### Comparison of densities of states near the Fermi level across crystals that contain nitrogen

For 12 crystals that contain nitrogen, the densities of states near the Fermi level were calculated with WC, using Elk 10.4.9, and the results are collected in the following table. The crystal structures had been relaxed with PBEsol before these calculations were made. The mean atomic mass is included for reference. It is fixed by the formula and does not come from the calculations.

```
crystal,structure,mean atomic mass (u),DOS within 0.2 eV of the Fermi level (states/eV per atom)
Ti4VN5,R-3m,31.24,0.45
ZrTiN2,P-6m2,41.78,0.27
TiNbN2,P4/mmm,42.20,0.46
HfTi2CN2,P-3m1,52.37,0.33
ZrN,rock salt,52.62,0.32
NbMoCN,P3m1,53.72,0.29
Nb4CN2,I4/mmm,58.81,0.47
HfNbWN3,Imm2,82.88,0.40
Hf4VN5,R-3m,83.49,0.41
HfMoN,P3m1,96.15,0.31
Hf2NO,R-3m,96.75,0.40
Hf4CN2,I4/mmm,107.71,0.47
```

No clear relation between the mean atomic mass and the density of states near the Fermi level can be seen in this table. If ZrTiN2 is compared with TiNbN2, the values of mean atomic mass, 41.78 u and 42.20 u, are seen to be close, while those of density of states near the Fermi level, 0.27 states/eV per atom and 0.46 states/eV per atom, are not.